Results for crystals of space group Amm2 that contain oxygen: band gap and effective electron mass

We calculated the band gap and effective electron mass of 11 crystals of space group Amm2 that contain oxygen with PBEsol, using VASP, and the results are given below.

```
crystal	band gap (eV)	electron mass (mₑ)
TaSb2PO10	1.14	0.48
Zr2SiSnO8	1.66	0.35
CaTiO3	2.22	0.69
NaLaSn2O6	1.61	0.22
Ba3Ti2SnO9	2.29	0.82
Cd2SeSO8	2.19	0.40
MgZnSn4O10	1.33	0.24
KYSn2O6	1.41	0.22
Zr3GeO8	2.64	0.74
Zr3SnO8	3.00	0.63
Zr3SiO8	3.43	1.22
```

The effective electron mass decreased steadily along Zr3SiO8 1.22 mₑ, Zr3GeO8 0.74 mₑ, Zr3SnO8 0.63 mₑ, where only one element changed down its group. Where the band gap was larger, the effective electron mass was usually larger too. One exception was NaLaSn2O6: its band gap was larger than that of TaSb2PO10 (1.61 eV against 1.14 eV), yet its effective electron mass was smaller (0.22 mₑ against 0.48 mₑ). A further exception appeared when Zr3SnO8 was compared with Ba3Ti2SnO9. Despite the larger band gap of Zr3SnO8 (3.00 eV, against 2.29 eV for Ba3Ti2SnO9), the effective electron mass of Zr3SnO8 came out smaller: 0.63 mₑ for Zr3SnO8 and 0.82 mₑ for Ba3Ti2SnO9. Across the table, the 4 crystals that contain zirconium had a mean effective electron mass of 0.73 mₑ, and the others one of 0.44 mₑ.